# Table of density, formation energy and mean nearest-neighbour distance for crystals that contain aluminium

The table lists the density, formation energy and mean nearest-neighbour distance of 11 crystals that contain aluminium, calculated with MACE-MPA-0 in MACE 0.3.16.

| crystal | density (g/cm³) | formation energy (eV/atom) | mean nearest-neighbour distance (Å) |
|---|---|---|---|
| AlIn2Sb2P (I-4m2) | 4.81 | −0.15 | 2.6462 |
| Eu2Al5GaPt2 (Amm2) | 7.43 | −0.79 | 2.6357 |
| AlCuTe2 (Ama2) | 5.08 | −0.34 | 2.5990 |
| Al3Ru2 (P-3m1) | 5.99 | −0.44 | 2.5175 |
| AlAs (zinc blende) | 3.62 | −0.49 | 2.4762 |
| Al2CdS4 (spinel) | 3.52 | −0.96 | 2.4556 |
| Al2AsP (F-43m) | 3.02 | −0.55 | 2.4081 |
| Al4SbAs2N (R3m) | 3.84 | −0.31 | 2.2866 |
| LuAlO3 (P-3m1) | 7.64 | −3.11 | 2.0873 |
| YAlO3 (R-3c) | 5.24 | −3.43 | 1.9771 |
| AlGa2Cu3O6 (C2/m) | 5.66 | −1.70 | 1.9024 |

The formation energy and the mean nearest-neighbour distance tend to rise together: a higher formation energy usually comes with a larger mean nearest-neighbour distance. Al4SbAs2N and Eu2Al5GaPt2 run against this tendency. The formation energy is −0.31 eV/atom for Al4SbAs2N and −0.79 eV/atom for Eu2Al5GaPt2, but the mean nearest-neighbour distance of Al4SbAs2N, 2.2866 Å, is smaller than that of Eu2Al5GaPt2, 2.6357 Å. The mean formation energy is −2.75 eV/atom for the 3 crystals that contain oxygen and −0.50 eV/atom for all others.